Films with (100) faces and their computed minimum direct gap and ionisation energy

For 9 films with (100) faces I ran PW91 calculations in VASP 6.6.1. The table shows the resulting minimum direct gap and ionisation energy. The structures were relaxed beforehand with PBE, not with the method used for these values.

```
crystal,crystal structure,film,minimum direct gap (eV),ionisation energy (eV)
Pb3SeS2(100),C2/m,12.9 Å,1.0,4.646
HfO2(100),Pca2_1,13.2 Å,4.1,7.093
LaTi2TaO8(100),I-4m2,7.1 Å,3.2,6.887
CdSO4(100),Pmn2_1,13.2 Å,3.1,7.701
Cs2Se3(100),Cmc2_1,4.1 Å,1.5,4.511
MgSiN2(100),Pna2_1,5.3 Å,2.3,4.854
Ga2O3(100),C2/m,6.1 Å,2.1,7.128
Pb5Te2Se3(100),C2/m,19.4 Å,0.5,4.716
BiSbSe3(100),Pnma,11.6 Å,1.1,5.381
```

I see a tendency for a larger minimum direct gap to come with a higher ionisation energy, with a few entries that don't follow it. One case that doesn't fit is HfO2(100) compared with CdSO4(100). The minimum direct gap of HfO2(100) is 4.1 eV and that of CdSO4(100) is 3.1 eV, but the ionisation energy of HfO2(100) (7.093 eV) is lower than the 7.701 eV of CdSO4(100). Of all the entries, CdSO4(100) comes out with the highest ionisation energy (7.701 eV), while the lowest ionisation energy belongs to Cs2Se3(100) (4.511 eV).